Table of mean nearest-neighbour distance, density and formation energy: crystals of space group P31m

Using UPET at the PET-MAD-S 1.6 level, I obtained the mean nearest-neighbour distance, density and formation energy of 7 crystals of space group P31m, as listed below. The mean atomic mass is not a result of my calculations. It follows directly from the formula.

<table>
<tr><th>crystal</th><th>mean nearest-neighbour distance (Å)</th><th>density (g/cm³)</th><th>formation energy (eV/atom)</th><th>mean atomic mass (u)</th></tr>
<tr><td>Al5GaP6</td><td>2.368</td><td>2.6</td><td>−0.69</td><td>32.54</td></tr>
<tr><td>Al5GaN6</td><td>1.893</td><td>3.8</td><td>−1.49</td><td>24.06</td></tr>
<tr><td>Al5GaAs6</td><td>2.457</td><td>3.9</td><td>−0.58</td><td>54.51</td></tr>
<tr><td>Al5GaSb6</td><td>2.671</td><td>4.4</td><td>−0.25</td><td>77.93</td></tr>
<tr><td>Mg3Zn3CdHg5S12</td><td>2.440</td><td>5.2</td><td>−0.81</td><td>73.71</td></tr>
<tr><td>Ga6AsN5</td><td>1.995</td><td>6.1</td><td>−0.47</td><td>46.94</td></tr>
<tr><td>AlIn5N6</td><td>2.043</td><td>6.5</td><td>−0.36</td><td>57.09</td></tr>
</table>

Crystals with a larger mean nearest-neighbour distance mostly have a higher mean atomic mass as well. One counterexample is Al5GaP6 compared with Ga6AsN5. Its mean nearest-neighbour distance is larger (2.368 Å versus 1.995 Å), while its mean atomic mass is lower (32.54 u versus 46.94 u). The mean nearest-neighbour distance ranges from 1.893 Å for Al5GaN6 up to 2.671 Å for Al5GaSb6.